# Computed elastic constant C11 and lattice parameter a of crystals with the rock-salt structure

The table below lists the elastic constant C11 and lattice parameter a of 8 crystals with the rock-salt structure. All values were calculated with r2SCAN+D3(BJ) in VASP 6.6.1.

```
crystal  C11 (GPa)  a (Å)
SrO          194.0   5.15
SnAs         172.3   5.71
CaO          246.9   4.79
SrSe         110.7   6.24
MgO          338.8   4.17
SnSb         144.7   6.10
SrS          127.1   6.02
SrTe          88.5   6.67
```

On the whole, the crystals with the larger lattice parameter a are those with the lower elastic constant C11. One exception is SnSb. Its lattice parameter a of 6.10 Å exceeds the 6.02 Å of SrS, but its elastic constant C11 (144.7 GPa) is higher than that of SrS (127.1 GPa). Of all crystals in the table, MgO has the highest elastic constant C11, at 338.8 GPa. The lowest elastic constant C11 belongs to SrTe, at 88.5 GPa. A mean elastic constant C11 of 259.9 GPa holds for the 3 crystals that contain oxygen. The rest have a mean of 128.7 GPa.